For 6 crystals of four elements, we calculated formation energy and degree of spin polarisation near the Fermi level with r2SCAN+rVV10 in VASP. The results are in the table. Unlike the other columns, the mean atomic mass follows directly from the formula.

```
crystal	formation energy (eV/atom)	mean atomic mass (u)	degree of spin polarisation (%)
ZrCrCN (R3m)	-0.97	42.31	53
VMoP2F2 (P-6m2)	-0.77	41.14	47
VCrSe2S2 (P3m1)	-0.76	54.17	41
Cr2TeI2O (Pmm2)	-0.74	83.57	84
VWSe2S2 (P3m1)	-0.70	76.14	50
VMoP2I2 (P-6m2)	-0.10	77.11	98
```

A higher degree of spin polarisation near the Fermi level tends to go with a higher mean atomic mass. The trend fails for ZrCrCN and VCrSe2S2. ZrCrCN has the higher degree of spin polarisation near the Fermi level of the two, 53 % against 41 %. Still, its mean atomic mass is lower, at 42.31 u against 54.17 u. VMoP2I2 has the highest degree of spin polarisation near the Fermi level, at 98 %. VCrSe2S2 has the lowest degree of spin polarisation near the Fermi level, at 41 %.